For 6 crystals of space group Amm2, the table gives the density of states near the Fermi level and formation energy. These are calculated values, obtained with PBE in VASP.

```
crystal      DOS within 0.2 eV of the Fermi level (states/eV per atom)  formation energy (eV/atom)
ZrNbAu2                                                            1.1                       -0.23
PtRu3Si2Ge2                                                        0.4                       -0.29
TiTaSi4                                                            0.5                       -0.42
TiVSi4                                                             0.5                       -0.42
TiNbSi4                                                            0.4                       -0.49
Ba2AlAs                                                            0.6                       -0.63
```

Along TiVSi4 0.5 states/eV per atom, TiNbSi4 0.4 states/eV per atom, TiTaSi4 0.5 states/eV per atom, where one element moves down its group, the density of states near the Fermi level shows no steady trend. We see no clear trend linking the density of states near the Fermi level to the formation energy in this set. The mean density of states near the Fermi level is 0.5 states/eV per atom for the 3 crystals that contain titanium and 0.7 states/eV per atom for all others.